### A look at crystals of space group C2/m that contain tellurium through their Poisson's ratio and Debye temperature

For 8 crystals of space group C2/m that contain tellurium, we calculated the Poisson's ratio and Debye temperature with PET-OMAD-S, using UPET. The results are collected in the table that follows. The mean atomic mass was not computed in the calculations but derived from the formula.

```
crystal      mean atomic mass (u)  Poisson's ratio  elastic Debye temperature (K)
Mg5Te3Se2                    66.2             0.24                            312
Zn4TeSe2S                    72.4             0.29                            288
Ge4Te2SeS                    82.1             0.27                            270
Sn4TeSe2S                    99.1             0.30                            216
K3LaY2Te6                   100.0             0.27                            181
Sn4Te2SeS                   105.1             0.30                            205
MgSn2Pb3Te6                 137.4             0.28                            186
Pb4Te2SeS                   149.4             0.27                            187
```

There is no evident pattern connecting the mean atomic mass with the Poisson's ratio among these crystals.